In this table, 16 crystals of space group Fd-3m appear with their lattice parameter a, density of states near the Fermi level and density. None of the numbers were measured. All were calculated with LDA in SIESTA.

```
crystal  a (Å)  DOS within 0.2 eV of the Fermi level (states/eV per atom)  density (g/cm³)
Nb        7.56                                                        1.0            8.583
AlAu      6.42                                                        0.5           11.261
LiIn      6.70                                                        0.2            5.385
Co        6.34                                                        1.5            9.206
AlAg      6.38                                                        0.4            6.887
LiCd      6.47                                                        0.3            5.856
LiAl      6.26                                                        0.2            1.835
VW        6.09                                                        0.8           13.830
TaW       6.37                                                        0.7           18.773
LiZn      5.91                                                        0.3            4.660
NaIn      7.18                                                        0.2            4.947
NbW       6.37                                                        0.6           14.233
Ir        7.10                                                        1.7           21.438
TiW       6.26                                                        1.5           12.522
NaAu      6.67                                                        0.3            9.849
LiGa      6.08                                                        0.2            4.530
```

A higher density usually goes with a higher density of states near the Fermi level in this table, with some exceptions. Not every pair follows this. NbW has a higher density than Co, 14.233 g/cm³ against 9.206 g/cm³, yet its density of states near the Fermi level is lower: 0.6 states/eV per atom against 1.5 states/eV per atom. For the crystals that contain lithium, 5 in number, the mean density of states near the Fermi level is 0.2 states/eV per atom. The rest come to 0.8 states/eV per atom. Along VW 0.8 states/eV per atom, NbW 0.6 states/eV per atom, TaW 0.7 states/eV per atom, where one element moves down its group of the periodic table, the density of states near the Fermi level follows no single direction.